PBEsol calculations in Quantum ESPRESSO 7.5 gave the shear modulus, minimum optical phonon frequency and mean nearest-neighbour distance listed here for 16 crystals that contain silicon.

```
crystal,structure,shear modulus (GPa),min. optical phonon at Γ (cm⁻¹),mean nearest-neighbour distance (Å)
SiC7,P-43m,343.38,522,1.625
Si4SnC5,I-4,160.10,225,1.912
ZrSiO4,I4_1/a,109.74,197,1.739
Si4GePbN8,F-43m,159.36,167,1.903
SiGe3O8,Immm,145.15,165,1.831
InSiCN,P3m1,99.23,156,1.895
TaSi2C3,I-4m2,80.76,145,1.932
TiSiN2O,Cc,44.30,143,1.710
Co3PtSi4,R3,88.10,121,2.340
ZrPdSi,Pnma,99.90,110,2.559
NiPdSi2,Pmn2_1,69.77,109,2.333
TaSiAs,P4/nmm,111.07,94,2.596
Si5Sn,I-4m2,50.71,81,2.402
Mg2SiSe4,spinel,29.45,63,2.419
SiGeSn2,P-4m2,32.88,56,2.616
HfSiO4,F-43m,22.15,47,1.677
```

At 522 cm⁻¹, the minimum optical phonon frequency of SiC7 is the highest in the table. At 47 cm⁻¹, that of HfSiO4 is the lowest. On the whole, the shear modulus is higher where the minimum optical phonon frequency is higher. Compare TaSi2C3 and TaSiAs: the minimum optical phonon frequency of TaSi2C3 is higher (145 cm⁻¹ against 94 cm⁻¹), but its shear modulus is lower (80.76 GPa against 111.07 GPa). The minimum optical phonon frequency averages 262 cm⁻¹ among the 4 crystals that contain carbon and 113 cm⁻¹ among the rest.